We calculated the substitution energy and maximum gap near the Fermi level of 11 point defects in crystals that contain magnesium with PBEsol. The calculations were run in GPAW, and the results are collected in the table below.

\begin{tabular}{lrrrr}
\hline
crystal & crystal structure & defect & substitution energy (eV) & max. gap near the Fermi level (eV) \\
\hline
Mg2ZnO3 & P-3m1 & N-doped, +3\% biaxial strain in the (0001) plane, cell of 24 atoms & 5.006 & 2.2 \\
MgZnO2 & P3m1 & In-doped, −1.5\% biaxial strain in the (0001) plane, cell of 36 atoms & 3.546 & 1.3 \\
MgZnSnO4 & Imma & Bi-doped, cell of 28 atoms & 2.972 & 1.0 \\
Mg3Ag2Te4 & P-43m & Bi-doped, cell of 36 atoms & 2.047 & 0.6 \\
Mg3Se2S & Imm2 & Al-doped, cell of 30 atoms & 2.034 & 2.5 \\
Mg3CdS4 & R3m & Cu-doped, −1.5\% biaxial strain in the (111) plane, cell of 32 atoms & 1.760 & 2.2 \\
MgZn2Te3 & P3m1 & As-doped, cell of 24 atoms & 1.337 & 1.3 \\
Mg3AsP & Pmm2 & Al-doped, cell of 30 atoms & 0.935 & 1.1 \\
CaMgC2N4 & C2/m & Sr-doped, cell of 32 atoms & 0.496 & 3.4 \\
Mg2MnSe3 & Immm & Cl-doped, cell of 36 atoms & 0.343 & 0.8 \\
BaMg2Bi2 & P-3m1 & Te-doped, cell of 30 atoms & -0.472 & 0.6 \\
\hline
\end{tabular}

Bi-doped Mg3Ag2Te4 and Al-doped Mg3Se2S have nearly the same substitution energy (2.047 eV and 2.034 eV), but clearly different maximum gaps near the Fermi level: 0.6 eV and 2.5 eV. No clear connection between the substitution energy and the maximum gap near the Fermi level can be seen in these data. These energies describe neutral defects, where atoms are exchanged with the pure elements.